**Crystals of space group Imm2 compared by volume per atom and density**

Here we compare volume per atom and density for 19 crystals of space group Imm2. The values come from calculations with PBE, run in CP2K 2026.2.

| crystal | volume per atom (Å³) | density (g/cm³) |
|---|---|---|
| ZrTiPb2O6 | 13.98 | 7.71 |
| Ga2BSb2As | 23.87 | 5.43 |
| Zn3Cd4Te7 | 33.47 | 5.45 |
| B3AsN2 | 8.31 | 4.51 |
| Na2BiSbSeS3 | 24.33 | 4.71 |
| ZrHfNb2MoN5 | 11.13 | 9.28 |
| NbSi2Ge2C | 18.13 | 4.68 |
| GaIn2As3 | 27.86 | 5.21 |
| AlGa2P3 | 20.97 | 3.42 |
| TaNbGe2BiSb | 20.39 | 10.18 |
| La2AlPtPb2 | 28.24 | 8.96 |
| HfSi2C3 | 12.14 | 6.17 |
| Ga3Sb2As | 28.11 | 5.19 |
| Si4Ge3Sn3 | 25.95 | 4.39 |
| Al4GaIn2P7 | 22.38 | 3.31 |
| Cd2HgSeS2 | 27.78 | 5.66 |
| Lu3CoPt2Bi3 | 24.07 | 12.27 |
| Ca2MgCdPd | 26.03 | 4.12 |
| ScAlInN3 | 11.14 | 5.68 |

At the top of the range is Lu3CoPt2Bi3, with the highest density: 12.27 g/cm³. At the bottom is Al4GaIn2P7, with 3.31 g/cm³. No clear link between density and volume per atom appears here. To find the density, divide the mean atomic mass by the volume per atom. Taking mass in u and volume in Å³, a factor of 1.6605 converts the result to g/cm³.

Not all of these crystals may be possible to make. The calculations do not settle this, and some exist only on paper.